The minimum direct gap, effective hole mass and effective electron mass in the following table are calculated values. They were obtained with PW91 in SIESTA for 14 crystals that contain gallium. The crystal structures were relaxed beforehand with PBE, a different method from the one used for these calculations. Unlike the other columns, the mean atomic mass comes straight from the formula and not from the calculations.

| crystal | structure | minimum direct gap (eV) | mean atomic mass (u) | hole mass (mₑ) | electron mass (mₑ) |
|---|---|---|---|---|---|
| Al5Ga2BN8 | P3m1 | 3.0 | 25 | 0.72 | 0.32 |
| AlGa3O6 | Cm | 2.4 | 33 | 3.40 | 0.26 |
| AlGaBP3 | C222_1 | 1.4 | 33 | 0.32 | 0.34 |
| Al3GaInN5 | R3m | 1.3 | 34 | 0.68 | 0.23 |
| AlGa2InO6 | R3 | 2.5 | 38 | 1.64 | 0.22 |
| AlGa5In2N8 | P3m1 | 0.6 | 45 | 0.54 | 0.12 |
| Ga6P5N | C222 | 0.8 | 49 | 0.19 | 0.10 |
| LaScGaN3 | P3m1 | 1.0 | 49 | 0.87 | 0.42 |
| LuGaO3 | I4/mcm | 3.7 | 59 | 1.91 | 0.34 |
| Ga5As2P3 | R3m | 0.9 | 59 | 0.14 | 0.07 |
| AlGa2As3 | Cm | 0.6 | 65 | 0.10 | 0.04 |
| Ga4As3P | R3m | 0.5 | 67 | 0.08 | 0.03 |
| AlGa4As5 | Cm | 0.5 | 68 | 0.07 | 0.03 |
| Al3Ga2Sb3As2 | Cm | 0.4 | 74 | 0.29 | 0.05 |

In most cases, the crystals whose minimum direct gap is larger are also those whose effective hole mass is larger. AlGa2As3 and Al3Ga2Sb3As2 go against this tendency. The minimum direct gap is 0.6 eV for AlGa2As3 and 0.4 eV for Al3Ga2Sb3As2, so it is larger for AlGa2As3, but the effective hole mass of AlGa2As3 is smaller: 0.10 mₑ compared with 0.29 mₑ.

Likewise, Ga5As2P3 has a larger minimum direct gap than AlGa5In2N8 (0.9 eV and 0.6 eV), although the effective hole mass of Ga5As2P3, 0.14 mₑ, is smaller than the 0.54 mₑ found for AlGa5In2N8. With 3.7 eV, the minimum direct gap of LuGaO3 is the largest in this table. The minimum direct gap of Al3Ga2Sb3As2, 0.4 eV, is the smallest. Averaged over the 3 crystals that contain oxygen, the minimum direct gap comes to 2.9 eV. The other crystals average 1.0 eV.